Worked example: density of states near the Fermi level, formation energy and mean nearest-neighbour distance of crystals that contain titanium

We start from 14 crystals that contain titanium. For each of them the table gives the density of states near the Fermi level, formation energy and mean nearest-neighbour distance, calculated at the r2SCAN+SOC level with the unnamed code.

\begin{tabular}{lrrrr}
\hline
crystal & structure & DOS within 0.2 eV of the Fermi level (states/eV per atom) & formation energy (eV/atom) & mean nearest-neighbour distance (Å) \\
\hline
TiMo8 & I4/mmm & 0.492 & -0.0848 & 2.710 \\
TiAl4Mo & Amm2 & 0.573 & -0.3360 & 2.669 \\
TiVSi2Ge2 & F222 & 0.328 & -0.3378 & 2.535 \\
TiMo2Si6 & C222 & 0.333 & -0.4712 & 2.513 \\
TiTa2Ru3 & P4/mmm & 0.857 & -0.5236 & 2.694 \\
TiWC & P3m1 & 0.230 & -0.5500 & 2.115 \\
TiW2N3 & I4/mmm & 0.454 & -0.5644 & 2.099 \\
TiNbAlC & P-3m1 & 0.287 & -0.7317 & 2.329 \\
TiTaC2 & P-6m2 & 0.273 & -0.7645 & 2.109 \\
Ti2VC3 & Immm & 0.321 & -0.8963 & 2.119 \\
HfTi2C3 & Immm & 0.130 & -1.0296 & 2.191 \\
Ti3N & P6\_322 & 0.475 & -1.0919 & 2.067 \\
Ti3C2N & P-3m1 & 0.220 & -1.3815 & 2.133 \\
TiNb3N4 & Pmm2 & 0.378 & -1.4357 & 2.180 \\
\hline
\end{tabular}

Of the crystals in the table, TiMo8 has the highest formation energy, -0.0848 eV/atom, and TiNb3N4 has the lowest, -1.4357 eV/atom. In most cases, the crystal with the larger mean nearest-neighbour distance also has the higher formation energy.

The tendency does not hold for TiNb3N4 and TiW2N3. The mean nearest-neighbour distance of TiNb3N4 is larger, 2.180 Å against 2.099 Å, but its formation energy, -1.4357 eV/atom, is lower than that of TiW2N3, -0.5644 eV/atom. Among the crystals that contain molybdenum, 3 in number, the formation energy averages -0.2973 eV/atom. The other crystals average -0.8461 eV/atom. TiWC (2.115 Å) and Ti3C2N (2.133 Å) are close in mean nearest-neighbour distance, yet they stand well apart in formation energy, at -0.5500 eV/atom and -1.3815 eV/atom.